For 15 crystals that contain niobium, the minimum optical phonon frequency, maximum zone-centre phonon frequency without LO shift and mean nearest-neighbour distance were computed at the PET-OMat-S level with UPET 0.3.1. The results are collected in the table. The column of mean atomic masses is taken from the formulas and does not stem from the calculations.

```
crystal,structure,min. optical phonon at Γ (cm⁻¹),"max. phonon at Γ, no LO shift (cm⁻¹)",mean atomic mass (u),mean nearest-neighbour distance (Å)
Cs3NbAl2Si3,P-62m,52,384,69.98,3.0046
Nb3Al8,C2/m,125,343,44.96,2.7277
TiNbAl2Cu4,Pmm2,104,359,56.12,2.6606
NbW2Si5Sn,Cm,113,393,79.97,2.6454
HfNb2WSi4,Pm,115,425,82.56,2.5331
TaNb4N5,Amm2,108,569,62.26,2.2393
TaNb2C3,P2/m,92,616,67.13,2.2368
ZrNb4VN6,P3m1,75,551,49.82,2.1868
TiTa4NbC4,C2/m,92,679,91.26,2.1749
Ta2Nb3N5,C2/m,-151,590,71.07,2.1674
Nb3Si5Ge4C4,Pm,-27,878,47.36,2.1443
Nb2MoN3,I4/mmm,-168,624,53.96,2.1362
TiNbVN3,Imm2,-66,579,38.96,2.0971
Hf2NbGeO8,Pmm2,-96,688,54.21,2.0083
Ti2TaNbB8,Pmmm,171,835,38.01,1.9855
```

Crystals with a larger mean nearest-neighbour distance tend to have a lower maximum zone-centre phonon frequency without LO shift. This tendency is not followed by TiTa4NbC4 and TiNbVN3. Although TiTa4NbC4 has the larger mean nearest-neighbour distance (2.1749 Å against 2.0971 Å), its maximum zone-centre phonon frequency without LO shift is higher (679 cm⁻¹ against 579 cm⁻¹).

A further exception is given by Nb3Si5Ge4C4 and Hf2NbGeO8. The mean nearest-neighbour distance of Nb3Si5Ge4C4 (2.1443 Å) is larger than that of Hf2NbGeO8 (2.0083 Å), yet the maximum zone-centre phonon frequency without LO shift of Nb3Si5Ge4C4 (878 cm⁻¹) is higher than that of Hf2NbGeO8 (688 cm⁻¹). The 3 crystals that contain aluminium have a mean maximum zone-centre phonon frequency without LO shift of 362 cm⁻¹, the others one of 619 cm⁻¹. Although Ta2Nb3N5 and Nb3Si5Ge4C4 have almost equal mean nearest-neighbour distances, 2.1674 Å and 2.1443 Å, their maximum zone-centre phonon frequencies without LO shift are clearly different, at 590 cm⁻¹ and 878 cm⁻¹. The maximum zone-centre phonon frequency without LO shift ranges from 343 cm⁻¹ for Nb3Al8 to 878 cm⁻¹ for Nb3Si5Ge4C4. Negative numbers in the phonon frequency table are to be understood as imaginary frequencies, which mark the structure as unstable in this form.